# Data on net spin moment per atom and volume per atom for crystals of three elements

We report the calculated net spin moment per atom and volume per atom of 19 crystals of three elements. All values come from PBE+U runs in VASP.

| crystal | net moment per atom (μB) | volume per atom (Å³) |
|---|---|---|
| TiNiO3 (R-3) | 0.00 | 10.38 |
| ScFe2O4 (I4_1/a) | 0.00 | 10.84 |
| Cr2Co3O8 (Cmce) | 0.85 | 11.04 |
| VMnO4 (Imma) | 0.00 | 11.08 |
| Ni5ReO8 (Cm) | 0.07 | 11.09 |
| KCr8O13 (R-3) | 1.04 | 11.29 |
| GdBO3 (C2/c) | 1.40 | 11.60 |
| SrMn4O9 (Pmmn) | 0.86 | 11.65 |
| Ta2CoO6 (P4_2/mnm) | 0.33 | 11.77 |
| V3ZnO7 (R-3) | 0.00 | 11.97 |
| GdNi9Si2 (I4_1/amd) | 0.58 | 12.28 |
| GdNi2B2 (C2/c) | 1.44 | 12.39 |
| Ni3AsF12 (Im-3m) | 0.31 | 14.41 |
| NiAg6O4 (P6_3mc) | 0.00 | 14.86 |
| K2MnF5 (C2/m) | 0.50 | 16.20 |
| Fe6GeO8 (Cc) | 0.00 | 16.95 |
| VAuO4 (C2/c) | 0.00 | 17.64 |
| Gd2Al12Cu (P4/nbm) | 0.00 | 19.29 |
| Rb6Mn2O5 (C2/m) | 0.00 | 24.43 |

The largest volume per atom belongs to Rb6Mn2O5 (24.43 Å³), the smallest to TiNiO3 (10.38 Å³). Across these crystals, the volume per atom does not follow the net spin moment per atom in any evident way.